### Crystals of space group I-4m2 that contain sulfur: formation energy and volume per atom

This table covers 9 crystals of space group I-4m2 that contain sulfur. For each, it gives the formation energy and volume per atom. We calculated them with LDA in GPAW. LDA typically underestimates volumes a little. As a result, densities are slightly high.

```
crystal	formation energy (eV/atom)	volume per atom (Å³)
Sc2GeS4	-1.531	19.3
Sc2GeTe2S2	-1.058	22.9
ZnCd2SeS2	-0.687	22.9
ZnCd2Te2S	-0.460	27.5
InGeBiS4	-0.387	21.8
GaGeSbS4	-0.362	19.8
GaGeBiS4	-0.345	20.6
GeBi2S4	-0.336	23.3
GeBiSbS4	-0.307	22.7
```

We find no clear link between the volume per atom and the formation energy here.